In this section I turn to 13 crystals that contain gallium. Their volume per atom and density, as listed below, come from calculations with GFN1-xTB that I carried out in tblite. I have included the mean atomic mass for reference. It is taken from the formula, not computed.

```
crystal               mean atomic mass (u)  volume per atom (Å³)  density (g/cm³)
GaIn2BN4 (Cm)                         45.8                 13.08            5.811
Ga3O4 (Fd-3m)                         39.0                 11.75            5.514
Al2Ga3InAs6 (Pm)                      69.0                 23.38            4.898
Al2GaInAs2P2 (P3m1)                   56.3                 22.75            4.109
AlGa2In3As3P3 (P31c)                  69.0                 24.06            4.765
Ga7InAs8 (P3m1)                       75.1                 24.14            5.170
Ga2In5As6P (R3m)                      85.3                 26.10            5.426
GaB5AsN5 (P1)                         22.4                 12.32            3.018
AlGaIn2As4 (R3m)                      78.3                 24.56            5.292
Al2GaP3 (I-4m2)                       36.1                 21.75            2.756
AlGa3As3N (P3m1)                      59.4                 20.65            4.775
Ga2In2AsP3 (Cm)                       67.1                 24.21            4.604
Al2GaIn2P5 (Pm)                       50.8                 23.33            3.618
```

There is a tendency, though not a strict one, for the volume per atom to increase with the mean atomic mass. I note an exception in GaIn2BN4 and Al2GaP3. Although GaIn2BN4 has a higher mean atomic mass (45.8 u) than Al2GaP3 (36.1 u), its volume per atom of 13.08 Å³ is smaller than the 21.75 Å³ found for Al2GaP3.